Results for crystals that contain potassium: maximum atomic spin moment and band gap

Using FLEUR MaX-R8.1 with PBEsol, we computed the maximum atomic spin moment and band gap of 10 crystals that contain potassium. The table gives the values. Unlike the other columns, the mean atomic mass followed directly from the formula.

```
crystal                   mean atomic mass (u)  max. spin moment of an atom (μB)  band gap (eV)
KNaMnF4 (I4mm)                            27.6                             4.335           0.83
KVO2 (P4/mmm)                             30.5                             1.977           0.00
KNiF3 (cubic perovskite)                  31.0                             1.529           1.32
KVCuN2 (P-4m2)                            36.3                             0.733           0.00
RbKMnF4 (I4mm)                            36.5                             4.340           1.34
CsKMnF4 (I4mm)                            43.3                             4.339           1.62
KMnCuS2 (I-4m2)                           44.3                             3.990           0.16
KMnTlF4 (I4mm)                            53.5                             4.332           0.89
KMnSb (P4/nmm)                            71.9                             3.774           0.59
KFe2BiAs (I4mm)                           86.9                             1.858           0.00
```

- The maximum atomic spin moment ranged from 0.733 μB for KVCuN2 to 4.340 μB for RbKMnF4.
- Crystals with a larger maximum atomic spin moment mostly had a larger band gap as well, though not in every case.
- An exception to this was found in KMnCuS2 compared with KNiF3: 3.990 μB against 1.529 μB for the maximum atomic spin moment, which is larger for KMnCuS2, but 0.16 eV against 1.32 eV for the band gap, which is smaller for KMnCuS2.
- Taking only the 6 crystals that contain manganese gave a mean maximum atomic spin moment of 4.185 μB. The other crystals averaged 1.524 μB.